# Calculated Grüneisen parameter, Debye temperature and shear modulus across crystals with the half-Heusler structure that contain ruthenium

The table below lists the Grüneisen parameter, Debye temperature and shear modulus of 8 crystals with the half-Heusler structure that contain ruthenium, all calculated with PBEsol in VASP.

| crystal | Grüneisen parameter at 300 K | elastic Debye temperature (K) | shear modulus (GPa) |
|---|---|---|---|
| AlCuRu | 1.79 | 200 | 15 |
| ZrRuSb | 1.72 | 296 | 50 |
| TaRuSb | 1.62 | 317 | 76 |
| VRuSi | 1.50 | 330 | 39 |
| NbRuSb | 1.62 | 348 | 71 |
| NbRuSi | 1.65 | 360 | 55 |
| RuWSi | 1.47 | 373 | 86 |
| RuMoSi | 1.50 | 426 | 81 |

In most cases, the crystals with a higher Debye temperature show a smaller Grüneisen parameter. Exceptions exist. Take NbRuSi: its Debye temperature, 360 K, is higher than that of VRuSi, 330 K. Yet its Grüneisen parameter, 1.65, is larger than that of VRuSi, 1.50.

A mean Grüneisen parameter of 1.53 applies to the 4 crystals that contain silicon, against 1.69 for all other entries. For Grüneisen parameter, the extremes are AlCuRu (1.79), with the largest value, and RuWSi (1.47), with the smallest value.